**Table of density of states near the Fermi level and work function for films with (11-20) faces**

Below are calculated values of density of states near the Fermi level and work function for 8 films with (11-20) faces. All calculations used r2SCAN+rVV10 in VASP. Before these calculations, all structures had been relaxed with r2SCAN.

\begin{tabular}{lrrrr}
\hline
crystal & crystal structure & film & DOS within 0.2 eV of the Fermi level (states/eV per atom) & work function (eV) \\
\hline
NbSi3C4(11-20) & R3m & 7.8 Å & 0.17 & 4.4 \\
PdTeSe(11-20) & P3m1 & 9.8 Å & 0.25 & 4.7 \\
TaN(11-20) & WC type & 7.3 Å & 0.50 & 4.6 \\
CuIr(11-20) & R-3m & 8.0 Å & 1.15 & 4.7 \\
SnC(11-20) & R-3m & 3.5 Å & 0.51 & 3.7 \\
ZrB2(11-20) & P6/mmm & 7.9 Å & 0.40 & 4.0 \\
GaInTe2(11-20) & R-3m & 8.5 Å & 0.35 & 4.8 \\
PdTe(11-20) & NiAs type & 12.5 Å & 0.46 & 4.8 \\
\hline
\end{tabular}

The 3 crystals that contain tellurium have a mean work function of 4.8 eV. The others average 4.3 eV. For these crystals, the work function is not a useful indicator of the density of states near the Fermi level.